Crystals of space group C2/m and their band gaps

Calculations with GLLB-SC in GPAW provided the band gaps for the 7 crystals of space group C2/m in the following table. The crystal structures were relaxed with r2SCAN+D3(BJ) before these calculations. The column of mean atomic mass derives from the chemical formula rather than from the calculations.

<table>
<tr><th>crystal</th><th>band gap (eV)</th><th>mean atomic mass (u)</th></tr>
<tr><td>SnSeS</td><td>1.769</td><td>76.58</td></tr>
<tr><td>Sn2SeS3</td><td>1.654</td><td>68.76</td></tr>
<tr><td>BiI</td><td>1.300</td><td>167.94</td></tr>
<tr><td>InCuBr4</td><td>2.168</td><td>83.00</td></tr>
<tr><td>ZnPS3</td><td>3.503</td><td>38.51</td></tr>
<tr><td>MoTeSe</td><td>1.292</td><td>100.84</td></tr>
<tr><td>GaSe</td><td>2.265</td><td>74.35</td></tr>
</table>

Among these crystals, the largest band gap belongs to ZnPS3, at 3.503 eV, and the smallest to MoTeSe, at 1.292 eV. In general, a higher mean atomic mass goes with a smaller band gap in this table, though not in every case. For InCuBr4 and Sn2SeS3, the tendency is reversed. Although InCuBr4 has the higher mean atomic mass (83.00 u against 68.76 u), its band gap of 2.168 eV is larger than that of Sn2SeS3, 1.654 eV.